For 14 crystals of space group P4/nmm, density and volume per atom were calculated with MACE-MPA-0 using MACE. The results are tabulated below. Mean atomic masses are taken from the formulas, not from the calculations.

\begin{tabular}{lrrr}
\hline
crystal & mean atomic mass (u) & density (g/cm³) & volume per atom (Å³) \\
\hline
InBi & 162 & 8.5 & 31.79 \\
ZrInCuBi & 120 & 9.2 & 21.56 \\
MgAu & 111 & 9.7 & 19.03 \\
LiAg & 57 & 5.2 & 18.18 \\
CePt2Si2 & 117 & 10.9 & 17.90 \\
NbW & 138 & 13.4 & 17.09 \\
NbSiAs & 65 & 6.6 & 16.44 \\
TaSiAs & 95 & 9.7 & 16.20 \\
ZrCuSiP & 53 & 5.8 & 15.27 \\
BaNaZrBiO6 & 56 & 6.1 & 15.15 \\
KYTiO4 & 34 & 4.1 & 13.89 \\
BaSrHfTiO6 & 55 & 6.7 & 13.66 \\
HfSiO & 74 & 9.5 & 12.91 \\
AlNiBN & 28 & 5.0 & 9.24 \\
\hline
\end{tabular}

The largest volume per atom is found for InBi and the smallest volume per atom for AlNiBN, at 31.79 Å³ and 9.24 Å³. A larger volume per atom generally goes with a higher mean atomic mass in this set.

ZrCuSiP departs from this. Its volume per atom is larger than that of HfSiO (15.27 Å³ against 12.91 Å³), yet its mean atomic mass is lower (53 u against 74 u). A further deviation concerns MgAu and NbW. Although MgAu has the larger volume per atom (19.03 Å³, compared with 17.09 Å³ for NbW), its mean atomic mass is lower, at 111 u compared with 138 u for NbW.